The band gaps shown here for 19 crystals that contain oxygen come from PBE0@PBE calculations run in GPAW 26.7.0. Before these calculations, all structures had been relaxed with PBEsol. No calculation is needed for the mean atomic mass, since the formula fixes it. These calculations don't settle whether all of the crystals can be made, and some have so far appeared only on paper.

| crystal | structure | mean atomic mass (u) | band gap (eV) |
|---|---|---|---|
| Ba3ZrPb2O9 | P-3m1 | 70.77 | 3.0 |
| BaNaHfBiO6 | F-43m | 64.38 | 3.9 |
| TaBiO4 | I4_1/a | 75.65 | 5.3 |
| BaZr2PbO6 | I4mm | 62.30 | 5.7 |
| LuTaSi2O8 | I-4m2 | 45.01 | 6.3 |
| RbSO2F | P2_1/m | 33.70 | 6.5 |
| BaSr2Sn4PbO12 | P4/mmm | 59.33 | 3.7 |
| ZrGe2SnO6 | R3m | 45.12 | 4.4 |
| RbLiTa2O6 | R32 | 55.03 | 4.8 |
| La3YO6 | Cm | 60.16 | 6.5 |
| BeMoO4 | F-43m | 28.16 | 6.5 |
| TaAgO3 | R-3c | 67.36 | 4.4 |
| ZrHf3O8 | I-42m | 62.89 | 7.1 |
| Li2CO3 | C2/c | 12.31 | 8.0 |
| CsClO4 | P4_2/nmc | 38.73 | 8.5 |
| Bi2TeCl2O | P-4m2 | 105.41 | 1.9 |
| AlHO2 | Pnma | 15.00 | 8.6 |
| YNbO4 | C2/c | 40.97 | 6.3 |
| SiGeO4 | I4_1md | 27.45 | 5.8 |

Among these, AlHO2 has the largest band gap (8.6 eV) and Bi2TeCl2O has the smallest band gap (1.9 eV). In most cases, the crystals with a higher mean atomic mass show a smaller band gap. ZrHf3O8 doesn't follow this tendency: its mean atomic mass is higher than that of SiGeO4 (62.89 u against 27.45 u), yet its band gap is larger (7.1 eV against 5.8 eV). The same happens with TaBiO4 and BaSr2Sn4PbO12: TaBiO4 has the higher mean atomic mass, 75.65 u versus 59.33 u, while its band gap is larger, 5.3 eV versus 3.7 eV. BaSr2Sn4PbO12 and La3YO6 have nearly the same mean atomic mass (59.33 u and 60.16 u), but clearly different values of band gap: 3.7 eV and 6.5 eV. For the 3 crystals that contain bismuth, the mean band gap comes to 3.7 eV. The remaining crystals average 6.0 eV.